The table that follows gathers 13 point defects in crystals that contain indium together with their change in volume per atom and distance to the site's neighbours. The values are not measured but calculated, with GFN1-xTB as implemented in tblite 0.8.0.

| crystal | crystal structure | defect | change in volume (%) | mean distance to neighbours (Å) |
|---|---|---|---|---|
| InAs | zinc blende | 25% Pb | 6.414 | 2.773 |
| In7As2P5 | R3m | 20% Sn | 3.588 | 2.822 |
| Ga2In3As4P | R3m | Pb-doped, cell of 30 atoms | 1.526 | 2.695 |
| GaIn4AsP4 | R3m | Se-doped, cell of 30 atoms | 1.395 | 2.673 |
| Ga3InAs4 | P-43m | Cd-doped, cell of 32 atoms | 1.345 | 2.670 |
| AlIn3P4 | R3m | Zn-doped, cell of 32 atoms | 1.158 | 2.569 |
| Al4In4AsP7 | P2 | S-doped, cell of 32 atoms | 0.885 | 2.505 |
| AlGaIn3P5 | R3m | Hg-doped, cell of 40 atoms | 0.578 | 2.623 |
| AlGaInAs3 | P3m1 | 12.5% Zn | 0.479 | 2.565 |
| Al2Ga2InAs5 | R3m | Zn-doped, cell of 30 atoms | 0.147 | 2.550 |
| GaInAsP | P3m1 | 12.5% Hg | -0.053 | 2.570 |
| Al2GaInP4 | Cm | 12.5% Si | -0.068 | 2.270 |
| Al5In2P7 | R3m | Si-doped, cell of 42 atoms | -0.285 | 2.329 |

- The distance to the site's neighbours ranges from 2.270 Å for Al2GaInP4 with 12.5% Si to 2.822 Å for In7As2P5 with 20% Sn.
- I find that distance to the site's neighbours and change in volume per atom tend to rise together: where the distance to the site's neighbours is larger, the change in volume per atom is usually larger as well.
- A counterexample: GaInAsP with 12.5% Hg (distance to the site's neighbours 2.570 Å, change in volume per atom -0.053 %) and S-doped Al4In4AsP7 (distance to the site's neighbours 2.505 Å, change in volume per atom 0.885 %). The distance to the site's neighbours of GaInAsP with 12.5% Hg is larger, yet its change in volume per atom is smaller.
- If I take only the 7 crystals that contain aluminium, the mean distance to the site's neighbours comes to 2.487 Å. The remaining crystals give a mean of 2.700 Å.